We report elastic constant C11, Poisson's ratio and Debye temperature of 11 crystals of space group P3m1 that contain selenium, all computed with PBE using the unnamed plane-wave code.

| crystal | C11 (GPa) | Poisson's ratio | elastic Debye temperature (K) |
|---|---|---|---|
| ZnCd3Te2Se2 | 56.1 | 0.346 | 168.8 |
| CdHgTeSe | 57.1 | 0.347 | 147.4 |
| Hg6TeSe5 | 58.5 | 0.355 | 138.8 |
| CdHg2Te2Se | 58.6 | 0.341 | 142.6 |
| MgHgTeSe | 59.2 | 0.340 | 162.6 |
| Cd3Te2Se | 59.4 | 0.337 | 163.5 |
| Cd6TeSe5 | 61.8 | 0.353 | 171.4 |
| Cd2SeS | 70.8 | 0.353 | 196.3 |
| ZnCd5SeS5 | 75.9 | 0.348 | 221.8 |
| Be3Cd3Se5S | 79.2 | 0.319 | 255.7 |
| Zn6TeSe5 | 89.3 | 0.293 | 254.5 |

Extremes of elastic constant C11: Zn6TeSe5 at 89.3 GPa and ZnCd3Te2Se2 at 56.1 GPa. A higher Debye temperature tends to go with a higher elastic constant C11. An exception is ZnCd3Te2Se2: its Debye temperature is higher than that of CdHg2Te2Se (168.8 K against 142.6 K), yet its elastic constant C11 is lower (56.1 GPa against 58.6 GPa). Averaged over the 3 crystals that contain sulfur, the elastic constant C11 is 75.3 GPa. The remaining crystals average 62.5 GPa. Down the group, the elastic constant C11 falls at each step: Zn6TeSe5 89.3 GPa, Cd6TeSe5 61.8 GPa, Hg6TeSe5 58.5 GPa.